We calculated the minimum optical phonon frequency, density, lattice parameter a and Young's modulus of 8 crystals of space group Pm-3m with BEEF-vdW. The runs were done in VASP. The table shows the results.

```
crystal,min. optical phonon at Γ (cm⁻¹),density (g/cm³),a (Å),Young's modulus (GPa)
Y3GaO,106.6,5.58,4.72,120
Y3InO,110.7,5.97,4.80,116
Y3ScO,137.3,4.68,4.88,64
Ba3InO,45.2,5.28,5.55,40
Y3AlO,146.4,4.84,4.74,127
Ti4C3N,281.5,5.00,4.31,467
Hf3CdN4,108.8,12.03,4.60,348
MgHf3N4,134.8,11.20,4.50,432
```

The largest value of the Young's modulus is 467 GPa, for Ti4C3N. The smallest is 40 GPa, for Ba3InO. Crystals with a larger lattice parameter a mostly have a lower Young's modulus. Y3AlO is an exception. Its lattice parameter a is larger than that of Y3GaO (4.74 Å against 4.72 Å). But its Young's modulus is higher: 127 GPa against 120 GPa. Consider Y3AlO 127 GPa, Y3GaO 120 GPa, Y3InO 116 GPa. One element goes down a group from each crystal to the next. The Young's modulus falls every time.